Unnamed-code calculations with r2SCAN gave the volume per atom, Drude plasma energy and density of states near the Fermi level of the 6 crystals that contain tin in the table.

| crystal | structure | volume per atom (Å³) | Drude plasma energy (eV) | DOS within 0.2 eV of the Fermi level (states/eV per atom) |
|---|---|---|---|---|
| TiPd2Sn | Heusler | 16.5 | 3.78 | 0.58 |
| ScPd2Sn | Heusler | 17.5 | 4.52 | 0.45 |
| LuPd2Sn | Heusler | 18.5 | 4.89 | 0.41 |
| Au2Sn | I4/mmm | 20.1 | 7.48 | 0.31 |
| RhSn2 | fluorite | 21.3 | 6.18 | 0.36 |
| PdSn2 | fluorite | 22.7 | 6.68 | 0.36 |

Of all entries, TiPd2Sn reaches the highest density of states near the Fermi level, 0.58 states/eV per atom, while Au2Sn has the lowest density of states near the Fermi level, 0.31 states/eV per atom. Sorting by Drude plasma energy roughly reverses the order by density of states near the Fermi level, with lower densities of states near the Fermi level mostly among crystals of higher Drude plasma energy.